Bulk modulus, density and Young's modulus for a set of crystals that contain indium

The table below lists the bulk modulus, density and Young's modulus of 12 crystals that contain indium, which we calculate with PET-OMat-S in UPET. The formula fixes the mean atomic mass, so this column does not depend on the calculations.

| crystal | structure | bulk modulus (GPa) | mean atomic mass (u) | density (g/cm³) | Young's modulus (GPa) |
|---|---|---|---|---|---|
| Sr2InSbS6 | Pmm2 | 39 | 60 | 3.682 | 37.6 |
| V3In2N | P4_132 | 155 | 66 | 7.745 | 172.5 |
| Sc5Al2InN8 | I-4m2 | 145 | 32 | 3.819 | 144.2 |
| La2Al3In | Pmm2 | 53 | 79 | 5.171 | 85.9 |
| InP | WC type | 62 | 73 | 5.447 | 50.1 |
| AlGaIn4As3P3 | Cm | 57 | 73 | 4.654 | 78.7 |
| In6SbAs5 | P3m1 | 46 | 99 | 5.330 | 60.0 |
| Ga6In6Sb2AsP9 | Pm | 58 | 71 | 4.673 | 83.8 |
| Sc2AlInN4 | P2/m | 194 | 36 | 5.343 | 284.7 |
| In6CoCu2Pd3 | P2/m | 89 | 100 | 8.347 | 96.6 |
| Hf4In2BO | P-3m1 | 107 | 121 | 11.044 | 134.9 |
| In3Au7 | C2 | 85 | 172 | 14.729 | 33.5 |

The bulk modulus and the Young's modulus largely go together: a higher bulk modulus usually comes with a higher Young's modulus. An exception is In3Au7: its bulk modulus of 85 GPa is higher than that of La2Al3In (53 GPa), while its Young's modulus of 33.5 GPa is lower than that of La2Al3In (85.9 GPa). InP and AlGaIn4As3P3 form a further exception: InP has the higher bulk modulus (62 GPa against 57 GPa), yet its Young's modulus of 50.1 GPa is lower than the 78.7 GPa of AlGaIn4As3P3. Calculations of this kind do not show whether all of these crystals can be made, and some of them exist only on paper.